**A computational survey of band gaps in crystals of three elements**

Using VASP 6.6.1 at the PBE+D3(BJ) level, we have calculated the band gaps of 8 crystals of three elements. The results are collected in the table below. Prior to these calculations, all structures were relaxed using PBE. The mean atomic mass listed in the table is obtained from the composition alone and not from the calculations.

\begin{tabular}{lrrr}
\hline
crystal & structure & band gap (eV) & mean atomic mass (u) \\
\hline
K5Sr2Bi3 & I4/mmm & 0.0 & 100 \\
GaAlAs2 & P4/mmm & 0.0 & 62 \\
CdZnS2 & R3m & 1.3 & 60 \\
BaHCl & P4/nmm & 3.5 & 58 \\
NaAgO & half-Heusler & 0.0 & 49 \\
Mg4ZnO5 & I4/m & 3.1 & 24 \\
LiBS2 & I-42d & 2.5 & 20 \\
LiAlO2 & P4\_12\_12 & 4.7 & 16 \\
\hline
\end{tabular}

On the whole, the data show an inverse tendency, with a lower mean atomic mass mostly found alongside a larger band gap. One exception is CdZnS2 relative to NaAgO. The band gap is 1.3 eV for CdZnS2 and 0.0 eV for NaAgO, but the mean atomic mass of CdZnS2, 60 u, is higher than the 49 u of NaAgO. A second counter-example is provided by BaHCl and LiBS2, where BaHCl has the larger band gap (3.5 eV and 2.5 eV, respectively) but its mean atomic mass is higher (58 u and 20 u, respectively). Band gaps calculated with PBE+D3(BJ) are generally smaller than the measured values.